The table lists the mean nearest-neighbour distance, bulk modulus and density of 9 crystals that contain iron, calculated with PBE in GPAW 26.7.0.

```json
[
  {"crystal": "FePt3", "structure": "Cu3Au type", "mean nearest-neighbour distance (Å)": 2.766, "bulk modulus (GPa)": 223.95, "density (g/cm³)": 17.8},
  {"crystal": "FePd3", "structure": "Cu3Au type", "mean nearest-neighbour distance (Å)": 2.751, "bulk modulus (GPa)": 170.33, "density (g/cm³)": 10.6},
  {"crystal": "Fe3Pt", "structure": "Cu3Au type", "mean nearest-neighbour distance (Å)": 2.648, "bulk modulus (GPa)": 174.46, "density (g/cm³)": 11.5},
  {"crystal": "FeRh", "structure": "CsCl type", "mean nearest-neighbour distance (Å)": 2.611, "bulk modulus (GPa)": 195.01, "density (g/cm³)": 9.6},
  {"crystal": "GaFe3", "structure": "Cu3Au type", "mean nearest-neighbour distance (Å)": 2.595, "bulk modulus (GPa)": 172.82, "density (g/cm³)": 8.0},
  {"crystal": "Al3FeCo4", "structure": "Im-3m", "mean nearest-neighbour distance (Å)": 2.472, "bulk modulus (GPa)": 192.06, "density (g/cm³)": 6.6},
  {"crystal": "FeSi2", "structure": "P4/mmm", "mean nearest-neighbour distance (Å)": 2.353, "bulk modulus (GPa)": 181.02, "density (g/cm³)": 4.9},
  {"crystal": "FeSi2", "structure": "fluorite", "mean nearest-neighbour distance (Å)": 2.341, "bulk modulus (GPa)": 172.06, "density (g/cm³)": 4.7},
  {"crystal": "Fe3SnC", "structure": "Pm-3m", "mean nearest-neighbour distance (Å)": 2.079, "bulk modulus (GPa)": 235.46, "density (g/cm³)": 8.7}
]
```

A higher density generally went together with a larger mean nearest-neighbour distance. Against this tendency, the mean nearest-neighbour distance of Fe3SnC (2.079 Å) was smaller than that of Al3FeCo4 (2.472 Å), even though its density was higher (8.7 g/cm³ against 6.6 g/cm³).